# Minimum direct gap, mean nearest-neighbour distance and electron affinity across films with (11-20) faces

Let's start with the table. It has 12 films with (11-20) faces, and the minimum direct gap, mean nearest-neighbour distance and electron affinity for each come from calculations with r2SCAN in the unnamed code.

```
crystal               crystal structure                     film  minimum direct gap (eV)  mean nearest-neighbour distance (Å)  electron affinity (eV)
K2PtC2(11-20)                     P-3m1                    7.6 Å                    0.473                                2.029                     2.1
MgZnO2(11-20)                      P3m1                    4.9 Å                    2.740                                1.903                     3.1
CuAgI2(11-20)                      P3m1                   10.8 Å                    1.738                                2.624                     3.5
GaIn4P5(11-20)                      R3m                    4.1 Å                    2.331                                2.428                     3.5
ScInCu2O4(11-20)                  P-3m1                    8.1 Å                    0.795                                1.883                     3.6
Mg2CdHgTe4(11-20)                  P3m1                    9.2 Å                    1.985                                2.761                     3.7
ScInSe2(11-20)                      R3m                    9.6 Å                    1.077                                2.674                     3.7
Al2PN(11-20)                       P3m1                   10.5 Å                    1.393                                1.975                     3.8
Zn7Al7As2P5S7(11-20)                  –  13 Å, As at the surface                    2.422                                2.304                     3.9
In3AsP2(11-20)                     P3m1                    8.5 Å                    1.457                                2.547                     3.9
Ga2SbAs(11-20)                     P3m1                   10.6 Å                    1.095                                2.486                     3.9
In2CS(11-20)                        R3m                   11.5 Å                    0.567                                2.251                     4.3
```

If you try to match electron affinity against mean nearest-neighbour distance, nothing systematic comes out here. For mean nearest-neighbour distance, the two ends are Mg2CdHgTe4(11-20) at 2.761 Å and ScInCu2O4(11-20) at 1.883 Å.